**Crystals that contain arsenic and their mean nearest-neighbour distance and density**

This table covers 20 crystals that contain arsenic. Their mean nearest-neighbour distance and density were calculated with GFN1-xTB using tblite 0.8.0. The mean atomic mass is not a calculated result. It follows from the chemical formula.

| crystal | structure | mean nearest-neighbour distance (Å) | mean atomic mass (u) | density (g/cm³) |
|---|---|---|---|---|
| Al5GaSbAs3P2 | Cm | 2.3972 | 51 | 3.8 |
| Al3GaAs3P | Pm | 2.4023 | 51 | 3.8 |
| Al8AsP7 | P3m1 | 2.3979 | 32 | 2.5 |
| Al4AsP3 | P6_3mc | 2.3955 | 34 | 2.7 |
| Al5GaAs6 | Pmm2 | 2.4204 | 55 | 4.1 |
| In3As2P | P3m1 | 2.6023 | 88 | 5.3 |
| In7SbAs6 | R3m | 2.6454 | 98 | 5.6 |
| Al3Ga2As3P2 | Cm | 2.4003 | 51 | 3.8 |
| Al4Ga3As2P5 | R3m | 2.4172 | 44 | 3.3 |
| InAs | Pa-3 | 2.5995 | 95 | 6.6 |
| GaAlAs2 | C222 | 2.4377 | 62 | 4.5 |
| Al3Ga2SbAs4 | R3m | 2.4523 | 64 | 4.5 |
| AlGa2As2P | C2 | 2.4235 | 58 | 4.2 |
| Al5GaAs6 | P31m | 2.4208 | 55 | 4.1 |
| AlGaInAs3 | Fdd2 | 2.4388 | 73 | 5.1 |
| Ga5InAs3P3 | P3m1 | 2.4461 | 65 | 4.6 |
| Al8AsP7 | R3m | 2.4006 | 32 | 2.5 |
| Ga3InAs4 | P3m1 | 2.4859 | 78 | 5.3 |
| Ga5InAsP5 | P3m1 | 2.4403 | 58 | 4.2 |
| AlAs | P4_2/mnm | 2.4129 | 51 | 3.7 |

The 7 crystals that contain indium have a mean density of 5.2 g/cm³. The others average 3.7 g/cm³. In most cases, a crystal whose mean atomic mass is higher also has a higher density. Compared with InAs, In7SbAs6 has a higher mean atomic mass, 98 u against 95 u. Even so, its density of 5.6 g/cm³ is lower than that of InAs, 6.6 g/cm³. With more room per atom (29.0 Å³ compared with 24.0 Å³ for InAs), In7SbAs6 is less dense even though its atoms are heavier. Density is the mean atomic mass divided by the volume per atom, and here the volume wins.